### Table: effective hole mass, band gap and effective electron mass of crystals of 5 elements

For 9 crystals of 5 elements, we calculated the effective hole mass, band gap and effective electron mass with r2SCAN+rVV10, using VASP 6.6.1. The results are collected in the following table. Before these calculations, all structures were relaxed with r2SCAN. The column with the mean atomic mass needs no calculation, since the formula alone determines it.

\begin{tabular}{lrrrr}
\hline
crystal & hole mass (mₑ) & mean atomic mass (u) & band gap (eV) & electron mass (mₑ) \\
\hline
Bi2Sb2Te4SeS (Cm) & 0.42 & 128.3 & 0.654 & 0.16 \\
AlGa3InSb4As (Cm) & 0.09 & 91.3 & 0.520 & 0.04 \\
Cd2GeSnAsP3 (P1) & 0.14 & 73.0 & 0.729 & 0.06 \\
CdCu2SiSeS3 (Cm) & 0.53 & 55.3 & 1.223 & 0.19 \\
Sc2TaNbN4O2 (Amm2) & 0.60 & 45.2 & 1.639 & 0.46 \\
ScTaSiGeO8 (I-4m2) & 3.21 & 37.9 & 4.275 & 2.04 \\
HfSi2Ge4SnO16 (Cm) & 1.45 & 37.5 & 2.882 & 0.33 \\
MgCdSiGeO6 (R3) & 1.99 & 33.3 & 3.808 & 0.32 \\
KMnCO3F (P-6m2) & 2.13 & 24.7 & 2.839 & 0.50 \\
\hline
\end{tabular}

Crystals with a larger band gap mostly have a larger effective hole mass as well. An exception: Cd2GeSnAsP3 has a band gap of 0.729 eV and Bi2Sb2Te4SeS one of 0.654 eV, so the band gap of Cd2GeSnAsP3 is larger. Even so, the effective hole mass of Cd2GeSnAsP3 (0.14 mₑ) is smaller than that of Bi2Sb2Te4SeS (0.42 mₑ). If you take only the 5 crystals that contain oxygen, the mean band gap is 3.089 eV, compared with 0.782 eV for the rest.